### Work function and density of states near the Fermi level for films with (110) faces

The table lists the work function and density of states near the Fermi level of 11 films with (110) faces, calculated with rev-vdW-DF2 in VASP. Structure relaxation was done earlier, with r2SCAN.

```
crystal       crystal structure    film  work function (eV)  DOS within 0.2 eV of the Fermi level (states/eV per atom)
NbAlRu2(110)            Heusler   8.7 Å                4.71                                                      0.586
Zr2AsN(110)              P4/mmm  10.1 Å                4.00                                                      0.476
ZrAg(110)                P4/nmm   9.7 Å                4.37                                                      0.818
LaSe(110)             rock salt   8.5 Å                2.84                                                      0.790
TiTaRu2(110)             P4/mmm   4.3 Å                4.59                                                      0.829
GaSnTe2(110)             P4/mmm   6.1 Å                4.58                                                      0.494
Ti2CuRu(110)             P4/mmm   6.5 Å                4.51                                                      0.993
PdPt(110)                P4/mmm   9.7 Å                5.63                                                      1.813
TiNbC2(110)              P4/mmm   8.8 Å                4.15                                                      0.259
Nb2Mo3(110)              I4/mmm   6.7 Å                4.79                                                      1.123
Hf2TiC3(110)             I4/mmm   9.1 Å                4.31                                                      0.167
```

There is a general tendency for the work function to be larger in crystals where the density of states near the Fermi level is higher. The tendency does not hold for LaSe(110) and Hf2TiC3(110). With a density of states near the Fermi level of 0.790 states/eV per atom against 0.167 states/eV per atom, LaSe(110) still has a work function of 2.84 eV, which is smaller than the 4.31 eV of Hf2TiC3(110). The density of states near the Fermi level is highest for PdPt(110) and lowest for Hf2TiC3(110), with values of 1.813 states/eV per atom and 0.167 states/eV per atom.